Table 1 lists the density, volume per atom, Young's modulus and bulk modulus of 13 crystals of space group Cm. I calculated all values with GFN1-xTB in tblite 0.8.0.

| crystal | density (g/cm³) | volume per atom (Å³) | Young's modulus (GPa) | bulk modulus (GPa) |
|---|---|---|---|---|
| Ti3VC2N2 | 5.72 | 8.95 | 314.67 | 248.1 |
| ScGa4InN6 | 5.74 | 12.60 | 96.59 | 98.7 |
| Al3GaInBP6 | 3.10 | 20.64 | 87.11 | 77.3 |
| Si4Ge5Sn2C | 4.63 | 21.68 | 85.27 | 77.6 |
| Al6GaInAs2P6 | 3.20 | 22.09 | 84.78 | 68.2 |
| Al4Ga2As5P | 4.07 | 22.22 | 79.54 | 64.6 |
| AlGa4InAs2P4 | 4.19 | 22.92 | 87.37 | 68.0 |
| AlGa4As5 | 4.79 | 23.59 | 73.94 | 55.8 |
| AlGaIn2P4 | 3.91 | 23.88 | 83.44 | 71.4 |
| SiGe11 | 4.73 | 24.19 | 85.35 | 68.1 |
| AlGaIn3P5 | 4.08 | 24.25 | 81.25 | 70.1 |
| In5AsP3N | 5.10 | 24.61 | 61.04 | 61.9 |
| Ge3Sn | 5.35 | 26.13 | 75.99 | 67.8 |

The bulk modulus and the Young's modulus broadly go together in this table. A higher bulk modulus usually comes with a higher Young's modulus. I find a departure from this tendency in AlGaIn2P4 and AlGa4InAs2P4. The bulk modulus is 71.4 GPa for AlGaIn2P4 and 68.0 GPa for AlGa4InAs2P4, so it is higher for AlGaIn2P4, yet the Young's modulus of AlGaIn2P4, 83.44 GPa, is lower than the 87.37 GPa of AlGa4InAs2P4.

Of the crystals in the table, 3 contain nitrogen. Their Young's modulus averages 157.43 GPa, against 82.40 GPa for all others. The Young's modulus ranges from 61.04 GPa for In5AsP3N to 314.67 GPa for Ti3VC2N2.